## Values of surface energy and mean nearest-neighbour distance for films with (10-10) faces

The table lists the surface energy and mean nearest-neighbour distance of 10 films with (10-10) faces, calculated with PBEsol in GPAW.

```
crystal          crystal structure    film  surface energy (J/m²)  mean nearest-neighbour distance (Å)
Cu(10-10)                      hcp   6.6 Å                  1.667                                 2.47
Al3Cu(10-10)                 P-3m1   7.2 Å                  0.773                                 2.55
LiYSi(10-10)                 P-62m   6.0 Å                  1.464                                 2.70
Cd(10-10)                      hcp  12.7 Å                  0.564                                 2.93
In(10-10)                 P6_3/mmc   5.7 Å                  0.434                                 3.21
TaN(10-10)                   P-62m  16.5 Å                  2.967                                 2.08
Li2Mg3Au(10-10)              P-3m1   4.0 Å                  0.821                                 2.79
Zn(10-10)                      hcp  13.6 Å                  0.868                                 2.59
Ag2F(10-10)              CdI2 type   7.6 Å                  0.740                                 2.35
TaNb2N3(10-10)                 R32   5.9 Å                  3.258                                 2.10
```

Where the mean nearest-neighbour distance is larger, the surface energy is mostly lower. An exception is LiYSi(10-10): its mean nearest-neighbour distance is larger than that of Ag2F(10-10) (2.70 Å against 2.35 Å), yet its surface energy is higher (1.464 J/m² against 0.740 J/m²). The surface energy of TaNb2N3(10-10), 3.258 J/m², is the highest in the table, and that of In(10-10), 0.434 J/m², is the lowest.